Table of volume per atom and minimum optical phonon frequency, crystals of two elements

For 8 crystals of two elements, volume per atom and minimum optical phonon frequency were calculated with PBE, using VASP. The results are tabulated below.

| crystal | volume per atom (Å³) | min. optical phonon at Γ (cm⁻¹) |
|---|---|---|
| Si3N4 (Fd-3m) | 8.434 | 305 |
| Ag2Se (I4/mmm) | 22.277 | 43 |
| Rh3Ge (Cu3Au type) | 14.213 | 104 |
| NiSi2 (fluorite) | 13.482 | 297 |
| NaAs (P4/mmm) | 20.569 | 126 |
| TaMo3 (Cu3Au type) | 16.732 | 99 |
| HfS2 (P4_2/nmc) | 20.448 | −72 |
| SiC (P-6m2) | 11.078 | 173 |

Ag2Se has the largest volume per atom, 22.277 Å³. Si3N4 has the smallest, 8.434 Å³. The table shows volume per atom falling as minimum optical phonon frequency rises. Crystals with a higher minimum optical phonon frequency mostly have a smaller volume per atom. The tendency does not hold for NaAs and TaMo3. Despite a higher minimum optical phonon frequency (126 cm⁻¹ against 99 cm⁻¹), NaAs has a larger volume per atom, 20.569 Å³ against 16.732 Å³. The 3 crystals that contain silicon have a mean volume per atom of 10.998 Å³. The others average 18.848 Å³. PBE tends to overestimate volumes slightly. Densities are therefore slightly too low. A minus sign in the phonon frequency column denotes an imaginary frequency, which indicates that the structure is not stable in its current form.